Calculated maximum zone-centre phonon frequency without LO shift, longitudinal speed of sound and bulk modulus of crystals that contain silicon

Below are 7 crystals that contain silicon with their maximum zone-centre phonon frequency without LO shift, longitudinal speed of sound and bulk modulus. The values come from PET-OMat-S calculations in UPET 0.3.1.

| crystal | structure | max. phonon at Γ, no LO shift (cm⁻¹) | longitudinal speed of sound (km/s) | bulk modulus (GPa) |
|---|---|---|---|---|
| Co2Ni3Si10 | R-3m | 395 | 6.6 | 150 |
| Hf3PtSi4 | Pm | 388 | 4.4 | 135 |
| Ti3WSi8 | Amm2 | 438 | 6.8 | 140 |
| WSiN2 | P3m1 | 1053 | 7.2 | 278 |
| TiVSi4 | P2_1/m | 447 | 7.7 | 141 |
| Ta2Si3C5 | R3m | 805 | 6.9 | 196 |
| Pt4SiGe | C2/m | 355 | 4.2 | 187 |

Crystals with a higher maximum zone-centre phonon frequency without LO shift mostly have a higher longitudinal speed of sound as well. The tendency does not hold for WSiN2 and TiVSi4. Although WSiN2 has the higher maximum zone-centre phonon frequency without LO shift of the two (1053 cm⁻¹, 447 cm⁻¹), its longitudinal speed of sound of 7.2 km/s is lower than the 7.7 km/s of TiVSi4. The extremes of maximum zone-centre phonon frequency without LO shift are WSiN2 with 1053 cm⁻¹ and Pt4SiGe with 355 cm⁻¹. Co2Ni3Si10 (395 cm⁻¹) and Hf3PtSi4 (388 cm⁻¹) are close in maximum zone-centre phonon frequency without LO shift. Their longitudinal speeds of sound, 6.6 km/s and 4.4 km/s, are not.